### Table of Poisson's ratio, shear modulus and longitudinal speed of sound for crystals that contain palladium

I used UPET with PET-OMAD-S to calculate the Poisson's ratio, shear modulus and longitudinal speed of sound of 17 crystals that contain palladium. The table collects the results.

| crystal | structure | Poisson's ratio | shear modulus (GPa) | longitudinal speed of sound (km/s) |
|---|---|---|---|---|
| Be2Pd3 | I4/mmm | 0.3097 | 77 | 5.4 |
| CaPd2Si2 | I4/mmm | 0.3290 | 42 | 5.2 |
| PdWSi | Cm | 0.3612 | 69 | 5.1 |
| PdPtSi2 | Pmc2_1 | 0.3423 | 60 | 5.0 |
| PdPt3Si4 | Pm | 0.3386 | 65 | 4.8 |
| Pd3Si2 | P-3m1 | 0.4220 | 26 | 4.7 |
| Pd3Sn | Cu3Au type | 0.3331 | 64 | 4.7 |
| Zn2PdPt | Pmmm | 0.3291 | 65 | 4.4 |
| ScInPd2 | Heusler | 0.3631 | 38 | 4.4 |
| InPd3 | Cu3Au type | 0.3750 | 43 | 4.3 |
| PdPt3 | Cu3Au type | 0.3993 | 55 | 4.1 |
| PdGe2 | fluorite | 0.4682 | 7 | 3.8 |
| LuPdSb | half-Heusler | 0.3043 | 41 | 3.8 |
| InAuPdSb | P3m1 | 0.3828 | 25 | 3.5 |
| SrPd | Cmcm | 0.2944 | 20 | 3.3 |
| PdSeS | P2_1/c | 0.2793 | 20 | 3.3 |
| Cs3KPd2Cl8 | Fmmm | 0.2484 | 7 | 2.6 |

Crystals with a higher shear modulus mostly have a higher longitudinal speed of sound as well. The tendency does not hold for Zn2PdPt and CaPd2Si2. The shear modulus of Zn2PdPt is higher (65 GPa against 42 GPa), but its longitudinal speed of sound (4.4 km/s) is lower than that of CaPd2Si2 (5.2 km/s).